# Calculated ionisation energy, minimum direct gap and electron affinity for films that contain tin

I ran TPSS calculations in VASP for 9 films that contain tin, and the table collects the resulting ionisation energy, minimum direct gap and electron affinity. All structures were first relaxed with PBE, and the calculations start from those.

```
crystal	crystal structure	film	ionisation energy (eV)	minimum direct gap (eV)	electron affinity (eV)
SrSnN2(100)	P4/nmm	8.0 Å	3.637	0.3	3.39
SiSn(100)	Pmma	10.5 Å, H-capped	4.558	1.1	3.62
SnPb2S3(010)	P2_1/m	8.4 Å	4.618	1.6	3.15
Ge2SnTe3(010)	Cm	6.5 Å	4.821	0.7	4.25
SnC(11-20)	wurtzite	5.4 Å, H-capped	5.035	3.0	2.02
Zr2SnO6(010)	–	8 Å, Sn at the surface	5.864	1.9	4.03
SnS2(001)	Fd-3m	13.2 Å	6.037	1.0	5.08
Hf2Sn3O10(110)	–	7 Å, Hf at the surface	6.072	1.9	4.19
SnO2(110)	–	7 Å, Sn at the surface	6.814	1.8	5.16
```

The electron affinities range from 2.02 eV for SnC(11-20) up to 5.16 eV for SnO2(110). The electron affinity and the ionisation energy largely move in step: the larger the one, the higher the other, as a rule. The tendency does not hold for SiSn(100) compared with SnC(11-20). Although the electron affinity of SiSn(100) is larger (3.62 eV against 2.02 eV), its ionisation energy, 4.558 eV, is lower than the 5.035 eV of SnC(11-20). The 3 crystals that contain oxygen average 4.46 eV in electron affinity. The remaining ones average 3.58 eV.